**Table of density and lattice parameter a for crystals of space group Pmmn that contain nitrogen**

For 6 crystals of space group Pmmn that contain nitrogen we computed the density and lattice parameter a at the PET-OMAD-S level in UPET 0.3.1. The results are given in the following table.

```
crystal  density (g/cm³)  a (Å)
ScInN2              6.58   3.24
ScAlN2              4.24   3.00
ZrTiN2              6.55   3.09
TiAl2N3             4.59   2.89
ScGaN2              5.74   3.07
ZrHfN2             10.71   3.14
```

Of all the crystals listed, ScInN2 has the largest lattice parameter a at 3.24 Å, while TiAl2N3 has the smallest at 2.89 Å. The lattice parameter a and the density mostly move together here. A crystal with a larger lattice parameter a usually also has a higher density. The trend does not hold for ScInN2 and ZrHfN2. The lattice parameter a is 3.24 Å for ScInN2 and 3.14 Å for ZrHfN2, while the density is 6.58 g/cm³ for ScInN2, which is lower than the 10.71 g/cm³ of ZrHfN2. The series ScAlN2 3.00 Å, ScGaN2 3.07 Å, ScInN2 3.24 Å differs in one element only, taken further down the same group each time. The lattice parameter a goes up at each step.